For 7 point defects in crystals that contain aluminium, the maximum shift of a host atom, defect formation energy and maximum gap near the Fermi level were calculated with PBEsol using the unnamed plane-wave code, and the results are collected in the table below.

| crystal | crystal structure | defect | max. shift of a host atom (Å) | defect formation energy (eV) | max. gap near the Fermi level (eV) |
|---|---|---|---|---|---|
| AlGa3O6 | R3 | O vacancy (site 1 of 2), cell of 39 atoms | 0.465 | 5.252 | 2.475 |
| ScAlN2 | Pmmm | Sc vacancy, +1.6% biaxial strain in the (100) plane, cell of 63 atoms | 0.465 | 9.172 | 0.990 |
| Al4GaInAs2P4 | C2 | Al-on-Ga antisite, cell of 48 atoms | 0.007 | -0.335 | 1.344 |
| Al4GaSbAs4 | R3m | Ga interstitial, cell of 41 atoms | 0.143 | 1.903 | 0.657 |
| Y2ScAlO6 | R3 | Sc-on-Y antisite (site 2 of 2), cell of 40 atoms | 0.157 | 0.487 | 4.487 |
| GaAlP2 | R3m | Ga vacancy, cell of 27 atoms | 0.539 | 3.099 | 0.294 |
| Al5GaP6 | Cm | Ga-on-Al antisite (site 3 of 5), cell of 48 atoms | 0.005 | 0.359 | 1.454 |

- Among these crystals, the maximum shift of a host atom is largest for the Ga vacancy in GaAlP2 (0.539 Å) and smallest for the Ga-on-Al antisite in Al5GaP6 (0.005 Å).
- The defect formation energy and the maximum shift of a host atom tend to increase together: crystals with a higher defect formation energy mostly show a larger maximum shift of a host atom.
- The Sc vacancy in ScAlN2 departs from this tendency: its defect formation energy is higher than that of the Ga vacancy in GaAlP2 (9.172 eV against 3.099 eV), yet its maximum shift of a host atom is smaller (0.465 Å against 0.539 Å).

Only neutral defects are treated, with energies defined relative to the pure elements as the source and sink of atoms.